This table covers 7 films with (101) faces. Their minimum direct gap, electron affinity, surface energy and ionisation energy were obtained from calculations with r2SCAN+rVV10 in the unnamed code.

| crystal | crystal structure | film | minimum direct gap (eV) | electron affinity (eV) | surface energy (J/m²) | ionisation energy (eV) |
|---|---|---|---|---|---|---|
| BeO(101) | P4_2/mnm | 11.6 Å | 6.175 | 1.34 | 2.051 | 7.5 |
| HfGeO4(101) | I4_1/a | 4.4 Å | 4.205 | 3.23 | 1.534 | 7.3 |
| YVO4(101) | I4_1/a | 9.1 Å | 3.461 | 2.98 | 1.291 | 6.4 |
| ZrSiO4(101) | I4_1/a | 12.9 Å | 4.096 | 2.01 | 1.977 | 6.1 |
| SrAlGaSe4(101) | P4/nbm | 9.6 Å | 2.422 | 3.57 | 0.726 | 6.0 |
| Ba3Sc2O6(101) | I4/mmm | 8.1 Å | 3.174 | 1.24 | 0.945 | 4.4 |
| Ba3Lu2O6(101) | I4/mmm | 12.6 Å | 2.987 | 1.20 | 0.906 | 4.2 |

Of all entries, the highest surface energy belongs to BeO(101) (2.051 J/m²) and the lowest surface energy to SrAlGaSe4(101) (0.726 J/m²). The minimum direct gap and the surface energy tend to rise together in this table. One departure from the trend concerns HfGeO4(101) and ZrSiO4(101). The minimum direct gap is 4.205 eV for HfGeO4(101) and 4.096 eV for ZrSiO4(101), while the surface energy is 1.534 J/m² and 1.977 J/m² respectively, so the surface energy of HfGeO4(101) is lower.